Listed here are effective electron mass and minimum direct gap for 11 crystals that contain titanium. They were obtained from calculations with SIESTA at the PBEsol+U level. All calculations used geometries relaxed beforehand with PBE. Mean atomic masses in the table are derived from the formulae, not from the calculations.

```json
[
  {"crystal": "TiCd2GeO6 (R3)", "mean atomic mass (u)": 44, "electron mass (mₑ)": 0.31, "minimum direct gap (eV)": 2.21},
  {"crystal": "TiSnPb2O6 (R3m)", "mean atomic mass (u)": 68, "electron mass (mₑ)": 0.42, "minimum direct gap (eV)": 2.43},
  {"crystal": "ZrTiGe2O6 (I4mm)", "mean atomic mass (u)": 38, "electron mass (mₑ)": 0.44, "minimum direct gap (eV)": 2.73},
  {"crystal": "KLaTi2O6 (Fm-3m)", "mean atomic mass (u)": 37, "electron mass (mₑ)": 0.61, "minimum direct gap (eV)": 1.96},
  {"crystal": "LaTiAsO6 (P312)", "mean atomic mass (u)": 40, "electron mass (mₑ)": 0.75, "minimum direct gap (eV)": 2.85},
  {"crystal": "Li8TiGeO8 (Amm2)", "mean atomic mass (u)": 17, "electron mass (mₑ)": 0.79, "minimum direct gap (eV)": 4.33},
  {"crystal": "Ti2N2O (Cmc2_1)", "mean atomic mass (u)": 28, "electron mass (mₑ)": 0.90, "minimum direct gap (eV)": 2.19},
  {"crystal": "KTi2BiO6 (C2/m)", "mean atomic mass (u)": 44, "electron mass (mₑ)": 1.18, "minimum direct gap (eV)": 2.84},
  {"crystal": "Mg2TiGeO6 (R3)", "mean atomic mass (u)": 27, "electron mass (mₑ)": 1.29, "minimum direct gap (eV)": 3.43},
  {"crystal": "Ti2ZnGeO6 (R3)", "mean atomic mass (u)": 33, "electron mass (mₑ)": 1.76, "minimum direct gap (eV)": 2.19},
  {"crystal": "ScTiTaO6 (P4_2nm)", "mean atomic mass (u)": 41, "electron mass (mₑ)": 1.85, "minimum direct gap (eV)": 2.65}
]
```

Of the crystals listed, Li8TiGeO8 has the largest minimum direct gap, at 4.33 eV, and KLaTi2O6 the smallest, at 1.96 eV. No clear dependence of the minimum direct gap on the mean atomic mass can be read from the table.